The following table gives volume per atom, density and formation energy for 10 crystals of three elements. These are calculated values, obtained with GPAW at the PBEsol level.

| crystal | structure | volume per atom (Å³) | density (g/cm³) | formation energy (eV/atom) |
|---|---|---|---|---|
| Cu2AuCl3 | P3m1 | 20.0 | 5.95 | -0.2350 |
| Si5GeSn2 | P1 | 23.6 | 3.96 | 0.1022 |
| Co2NiSi6 | I4/mmm | 12.7 | 5.02 | -0.5572 |
| K2SnCl6 | P2_1/c | 27.7 | 2.73 | -1.5459 |
| CoNi3Si8 | Pm-3m | 12.9 | 4.94 | -0.5081 |
| PdPtGe | Pm | 15.0 | 13.78 | -0.5045 |
| Y3ScS4 | Pm-3m | 19.6 | 4.66 | -2.1077 |
| ScZn3B | Pm-3m | 14.3 | 5.87 | 0.1925 |
| CdCu3S4 | P3m1 | 18.6 | 4.81 | -0.2637 |
| Rb4TiSe4 | P-43m | 35.3 | 3.69 | -1.1644 |

Rb4TiSe4 shows the largest volume per atom in the table, at 35.3 Å³, whilst Co2NiSi6 shows the smallest, at 12.7 Å³. The data suggest that the volume per atom is generally smaller for crystals with a higher density. Cu2AuCl3 and CoNi3Si8 are an exception: the density of Cu2AuCl3 is higher (5.95 g/cm³ against 4.94 g/cm³), but its volume per atom of 20.0 Å³ is larger than that of CoNi3Si8 (12.9 Å³). Cu2AuCl3 takes up more volume per atom than CoNi3Si8 yet has the higher density. This is due to its heavier atoms, averaging 72 u as opposed to 38 u.